Calculated minimum direct gap, volume per atom and formation energy for crystals that contain tellurium

None of the values in this table are measured. The minimum direct gap, volume per atom and formation energy of these 8 crystals that contain tellurium come from PBEsol+D3(BJ) calculations carried out in SIESTA.

```
crystal,structure,minimum direct gap (eV),volume per atom (Å³),formation energy (eV/atom)
Ga2TeSe,P-6m2,0.192,26.17,-0.3739
Ga2In2TeSe3,Pm,0.231,27.20,-0.4160
Ga2TeSe,P-3m1,0.289,26.14,-0.3742
InTe,R3m,0.299,33.43,-0.2287
Zn3TeS2,P3m1,0.369,21.74,-0.5481
Zn3Pb3Te5S,P3m1,1.215,33.71,-0.1218
Mg3Zn3Te5S,P3m1,1.428,28.39,-0.5540
CdPbTe2,P3m1,1.446,38.52,-0.0748
```

Of all the crystals listed, CdPbTe2 has the highest formation energy (−0.0748 eV/atom) and Mg3Zn3Te5S the lowest (−0.5540 eV/atom). A larger volume per atom usually goes with a higher formation energy in this table. This is a tendency, and it has exceptions. The tendency does not hold everywhere. Take Mg3Zn3Te5S and Ga2TeSe (P-3m1): Mg3Zn3Te5S has the larger volume per atom, 28.39 Å³ against 26.14 Å³, but its formation energy of −0.5540 eV/atom is lower than the −0.3742 eV/atom of Ga2TeSe (P-3m1).

Not every crystal in this list is necessarily one that can be made. Calculations like these do not decide that, and some of the crystals exist only on paper.